Calculations with LDA in VASP 6.6.1 supplied the Fermi velocity, volume per atom and density of states near the Fermi level shown for the 7 crystals that contain zirconium in this table.

| crystal | structure | mean Fermi velocity (×10⁵ m/s) | volume per atom (Å³) | DOS within 0.2 eV of the Fermi level (states/eV per atom) |
|---|---|---|---|---|
| ZrMoCN | P3m1 | 3.77 | 10.733 | 0.4 |
| ZrHfN2 | R-3m | 8.78 | 11.378 | 0.3 |
| Zr2CO | R-3m | 7.06 | 12.115 | 0.3 |
| ZrNbSi2 | Pmmm | 5.14 | 16.208 | 0.6 |
| Zr2C | R-3m | 4.03 | 16.474 | 0.5 |
| ZrHfSi2 | Pmmm | 4.38 | 16.935 | 0.4 |
| Zr2Ag | I4/mmm | 4.14 | 20.015 | 0.7 |

There is a broad tendency for the density of states near the Fermi level to follow the volume per atom, so that a larger volume per atom mostly comes with a higher density of states near the Fermi level. Compare Zr2CO with ZrMoCN. The former has the larger volume per atom, 12.115 Å³ against 10.733 Å³, but its density of states near the Fermi level is lower, 0.3 states/eV per atom against 0.4 states/eV per atom. ZrHfSi2 is also an exception when set beside ZrNbSi2, because its volume per atom of 16.935 Å³ is larger than the 16.208 Å³ of ZrNbSi2 while its density of states near the Fermi level of 0.4 states/eV per atom is lower than the 0.6 states/eV per atom of ZrNbSi2.